Computed minimum direct gap and ionisation energy in films that contain caesium

Below are 7 films that contain caesium. Their minimum direct gap and ionisation energy come from r2SCAN calculations run in VASP 6.6.1.

| crystal | crystal structure | film | minimum direct gap (eV) | ionisation energy (eV) |
|---|---|---|---|---|
| CsGaS2(001) | C2/c | 11.0 Å | 3.227 | 5.5 |
| CsH(110) | CsCl type | 15.8 Å | 3.205 | 3.0 |
| Cs2PtH3F3(110) | Fmm2 | 12.4 Å | 2.903 | 5.7 |
| Cs2ZrI6(111) | Fm-3m | 20.0 Å | 2.200 | 5.9 |
| CsI3(001) | Pnma | 15.1 Å | 2.193 | 6.2 |
| CsCd4P3(11-20) | R-3m | 8.7 Å | 0.862 | 4.2 |
| Cs3K2AgSb2(11-20) | R-3m | 9.3 Å | 0.540 | 2.6 |

Sorted by ionisation energy, the crystals show no clear pattern in their minimum direct gaps. Of the crystals in the table, CsGaS2(001) has the largest minimum direct gap, 3.227 eV, and Cs3K2AgSb2(11-20) the smallest, 0.540 eV.